Calculated density, band gap, mean nearest-neighbour distance and shear modulus for crystals of space group P2/m

The density, band gap, mean nearest-neighbour distance and shear modulus in the following table were computed in the unnamed code with PBE, for 12 crystals of space group P2/m.

```
crystal,density (g/cm³),band gap (eV),mean nearest-neighbour distance (Å),shear modulus (GPa)
KLaZrTiO6,5.171,2.12,2.1344,92.7
Pb4Te2SeS,7.793,0.61,3.1151,25.6
TiSi3O8,4.146,1.21,1.8105,169.0
ScAlIn2N4,6.434,0.76,2.2051,106.2
Cd4Te2SeS,6.668,0.00,2.8860,22.7
ZrW3O8,9.070,0.00,1.9923,109.5
NaLaZrTiO6,5.124,2.01,2.1074,94.3
BaMgCd4Sb4,5.990,0.00,2.9796,11.9
Zr3GeO8,5.352,2.26,2.0220,94.4
WMo3N4,10.849,0.00,2.1751,232.9
NbW3O8,9.352,0.00,1.9904,135.2
LiLaZrTiO6,4.998,1.96,2.0970,93.4
```

Crystals with a higher shear modulus mostly have a smaller mean nearest-neighbour distance. WMo3N4 and Zr3GeO8 go against this. The shear modulus of WMo3N4 is higher (232.9 GPa against 94.4 GPa), but its mean nearest-neighbour distance is larger than that of Zr3GeO8 (2.1751 Å against 2.0220 Å). On average, the shear modulus is 159.2 GPa for the 3 crystals that contain tungsten and 78.9 GPa for the remaining ones.